The following table collects calculated ionisation energy, band gap, surface energy and electron affinity for 10 films with (001) faces. We obtain them with PBEsol in Quantum ESPRESSO.

```json
[
  {"crystal": "RbTcO4(001)", "crystal structure": "I4_1/a", "film": "13.1 Å", "ionisation energy (eV)": 7.50, "band gap (eV)": 3.567, "surface energy (J/m²)": 0.13, "electron affinity (eV)": 3.94},
  {"crystal": "Cs2Te(001)", "crystal structure": "Pnma", "film": "17.1 Å", "ionisation energy (eV)": 3.11, "band gap (eV)": 1.759, "surface energy (J/m²)": 0.18, "electron affinity (eV)": 1.35},
  {"crystal": "PbI2(001)", "crystal structure": "rutile", "film": "11.8 Å", "ionisation energy (eV)": 5.86, "band gap (eV)": 1.849, "surface energy (J/m²)": 0.19, "electron affinity (eV)": 4.01},
  {"crystal": "BaS2(001)", "crystal structure": "Cmcm", "film": "6.0 Å", "ionisation energy (eV)": 3.91, "band gap (eV)": 1.165, "surface energy (J/m²)": 0.34, "electron affinity (eV)": 2.74},
  {"crystal": "ZnO(001)", "crystal structure": "rock salt", "film": "6.4 Å", "ionisation energy (eV)": 5.14, "band gap (eV)": 0.768, "surface energy (J/m²)": 0.76, "electron affinity (eV)": 4.38},
  {"crystal": "TiGeO4(001)", "crystal structure": "P2_1/c", "film": "7.4 Å", "ionisation energy (eV)": 6.64, "band gap (eV)": 1.890, "surface energy (J/m²)": 1.27, "electron affinity (eV)": 4.75},
  {"crystal": "MgGeO3(001)", "crystal structure": "Pnma", "film": "5.0 Å", "ionisation energy (eV)": 6.21, "band gap (eV)": 2.303, "surface energy (J/m²)": 1.28, "electron affinity (eV)": 3.91},
  {"crystal": "HfO2(001)", "crystal structure": "I4_1/amd", "film": "13.1 Å", "ionisation energy (eV)": 5.93, "band gap (eV)": 3.619, "surface energy (J/m²)": 1.36, "electron affinity (eV)": 2.31},
  {"crystal": "YTaO4(001)", "crystal structure": "P2_1", "film": "10.6 Å", "ionisation energy (eV)": 3.59, "band gap (eV)": 2.559, "surface energy (J/m²)": 1.85, "electron affinity (eV)": 1.03},
  {"crystal": "Ta3N5(001)", "crystal structure": "Cmcm", "film": "10.2 Å", "ionisation energy (eV)": 4.77, "band gap (eV)": 1.180, "surface energy (J/m²)": 1.90, "electron affinity (eV)": 3.59}
]
```

In most cases, a crystal with a larger electron affinity also shows a higher ionisation energy. Compare ZnO(001) with MgGeO3(001): the electron affinity is 4.38 eV for ZnO(001) and 3.91 eV for MgGeO3(001), while the ionisation energy is 5.14 eV and 6.21 eV. So the crystal with the larger electron affinity here has the lower ionisation energy.